**Exercise: formation energy and mean nearest-neighbour distance across crystals that contain cobalt**

Using MACE 0.3.16 with MACE-MPA-0, formation energy and mean nearest-neighbour distance were computed for 10 crystals that contain cobalt, and these values make up the table below.

```
crystal,formation energy (eV/atom),mean nearest-neighbour distance (Å)
CoMoSi4 (Cmme),-0.2538,2.4551
CoSb2 (Pa-3),-0.0707,2.5699
ZrCo5NiSi6 (Cmm2),-0.5801,2.3706
Co2NiPtGe4 (Pm),-0.3115,2.3852
Fe6CoNiB8 (C2),-0.3438,1.9489
CoNiSi (P3m1),-0.4526,2.3259
CoNi2Sn (F-43m),-0.0266,2.5631
TiNb2Co8Mo (P-4m2),-0.1415,2.4915
CoW3 (Cu3Au type),0.2434,2.7463
Mn5Co3NiPt (P4mm),-0.1168,2.5274
```

Of all entries, CoW3 shows the largest mean nearest-neighbour distance (2.7463 Å), while Fe6CoNiB8 shows the smallest (1.9489 Å). As a rule, though not without exceptions, a higher formation energy goes together with a larger mean nearest-neighbour distance in this table. Fe6CoNiB8 runs against this trend. Its formation energy is higher than that of ZrCo5NiSi6 (-0.3438 eV/atom against -0.5801 eV/atom), yet its mean nearest-neighbour distance is smaller (1.9489 Å against 2.3706 Å). Whether every one of these crystals can actually be made is not shown by such calculations. Some exist only on paper.